**Degree of spin polarisation near the Fermi level and density of states near the Fermi level in a set of crystals of the NiAs type**

The table below lists the degree of spin polarisation near the Fermi level and density of states near the Fermi level of 6 crystals of the NiAs type, as calculated with PBEsol in FLEUR MaX-R8.1. The crystal structures had been relaxed with PBE before these calculations.

| crystal | degree of spin polarisation (%) | DOS within 0.2 eV of the Fermi level (states/eV per atom) |
|---|---|---|
| MnSb | 9 | 0.625 |
| MnAs | 19 | 0.692 |
| MnP | 20 | 0.830 |
| FeSe | 44 | 1.122 |
| VSe | 56 | 0.854 |
| ErS | 96 | 7.734 |

The highest degree of spin polarisation near the Fermi level is found for ErS and the lowest for MnSb. On the whole, the crystals with the higher density of states near the Fermi level are also those with the higher degree of spin polarisation near the Fermi level. An exception is FeSe. Its density of states near the Fermi level of 1.122 states/eV per atom exceeds the 0.854 states/eV per atom of VSe, but its degree of spin polarisation near the Fermi level, 44 %, is lower than that of VSe, 56 %. For the 3 crystals that contain manganese, the degree of spin polarisation near the Fermi level averages 16 %, against 65 % for the other crystals.